## Maximum shift of a host atom and defect formation energy of point defects in crystals that contain indium

The following table holds calculated values. It gives the maximum shift of a host atom and defect formation energy for 14 point defects in crystals that contain indium. The calculations used r2SCAN in the unnamed code.

| crystal | crystal structure | defect | max. shift of a host atom (Å) | defect formation energy (eV) |
|---|---|---|---|---|
| In2CuAgTe2Se2 | C2 | Te vacancy, cell of 31 atoms | 1.20 | 2.06 |
| AlGaInSb2P | C222_1 | P vacancy, cell of 23 atoms | 0.90 | 2.99 |
| AlInSbN | P3m1 | N vacancy, cell of 35 atoms | 0.85 | 0.59 |
| Al3Ga4InSb6As2 | Pm | Sb vacancy (site 6 of 6), cell of 31 atoms | 0.75 | 3.30 |
| Ga4In3Sb6As | Cm | In vacancy (site 3 of 3), cell of 27 atoms | 0.47 | 2.44 |
| GaIn5Sb2P4 | C222 | In-on-P antisite, cell of 24 atoms | 0.24 | 2.10 |
| InAgGeSe4 | I-4 | Ag vacancy, cell of 34 atoms | 0.17 | 1.31 |
| ScInN2 | P4/mmm | N vacancy (next to 4 In and 2 Sc), cell of 31 atoms | 0.13 | 2.40 |
| In | R-3m | B interstitial, cell of 28 atoms | 0.11 | 1.99 |
| YAlIn2O6 | R3 | In-on-Y antisite, cell of 40 atoms | 0.11 | 4.97 |
| Sc3In2N5 | Immm | In-on-Sc antisite (site 2 of 2), cell of 30 atoms | 0.07 | 4.76 |
| InP | zinc blende | Cu interstitial, cell of 33 atoms | 0.07 | 2.03 |
| GaInAsP | Pmm2 | As-on-P antisite, cell of 32 atoms | 0.07 | 0.03 |
| MgIn2S4 | spinel | In-on-Mg antisite, cell of 28 atoms | 0.05 | 2.69 |

No clear link between the defect formation energy and the maximum shift of a host atom appears in this table. In defect formation energy, the Te vacancy in In2CuAgTe2Se2 and the Cu interstitial in InP hardly differ (2.06 eV and 2.03 eV). In maximum shift of a host atom they differ clearly (1.20 Å and 0.07 Å). The largest maximum shift of a host atom belongs to the Te vacancy in In2CuAgTe2Se2. The smallest maximum shift of a host atom belongs to the In-on-Mg antisite in MgIn2S4. 5 crystals in the table contain antimony. Their mean maximum shift of a host atom is 0.64 Å. The mean for the other crystals is 0.22 Å.

The defects are neutral. Their energies are for atoms exchanged with the pure elements.